This table holds calculated values, not measured ones: the volumes per atom of 10 crystals of space group I4_1md, obtained with PET-OMAD-S in UPET. The mean atomic mass is given by the formula and does not depend on the calculations.

```
crystal,volume per atom (Å³),mean atomic mass (u)
TaAlO4,10.3,45
Ga2TeS2,25.1,66
BaInP,28.8,94
LaNiSi,19.7,75
TiSnO4,11.3,38
NbNO,13.0,41
LaAlSi,22.3,65
GeSnO4,10.8,43
MoP,14.2,63
Ga2TeSe2,28.2,85
```

Crystals with a higher mean atomic mass mostly have a larger volume per atom as well. Compare TaAlO4 with TiSnO4. Although TaAlO4 has the higher mean atomic mass, 45 u against 38 u, its volume per atom of 10.3 Å³ is smaller than that of TiSnO4, 11.3 Å³. Averaged over the 4 crystals that contain oxygen, the volume per atom is 11.4 Å³, compared with 23.1 Å³ for the remaining crystals. I find the largest volume per atom for BaInP, 28.8 Å³, and the smallest for TaAlO4, 10.3 Å³.